## Calculated band gaps of crystals of four elements

Listed here are 15 crystals of four elements together with their band gaps. The calculations used PBEsol+U as implemented in SIESTA 5.4.2. The structures used here had earlier been relaxed with r2SCAN. The mean atomic mass is not a calculated result. It follows from the formula.

```
crystal     structure  band gap (eV)  mean atomic mass (u)
Mg2ZrTiO6      P4/mmm           0.52                  28.4
CuAgSb2Se4     Pmn2_1           0.69                  91.4
Mg4HfTiSe8     P222_1           0.89                  68.2
TaNbSb2O10         Pm           1.05                  48.4
ZrTiSn2O6        Pmm2           1.36                  47.3
TiGe2SnO6       Fm-3m           1.76                  40.8
TaNbP2O10          Pm           1.99                  35.4
Ba3HfTi2O9       Amm2           2.44                  55.3
Ba3Ti2SnO9       Cmmm           2.57                  51.4
HfTiPb2O6        Amm2           2.69                  73.7
Ba2TiSnO6       Fm-3m           2.71                  53.7
CaNbVO6            Cm           2.79                  31.1
Sr2TiSnO6       Fm-3m           3.12                  43.8
Ca2TiSnO6       Fm-3m           3.41                  34.3
Sr2ZrSnO6       Fm-3m           4.01                  48.1
```

The band gap and the mean atomic mass of these crystals vary independently, as far as the table shows. In Ca2TiSnO6 3.41 eV, Sr2TiSnO6 3.12 eV, Ba2TiSnO6 2.71 eV, only one element changes, going down a group, and the band gap decreases every time.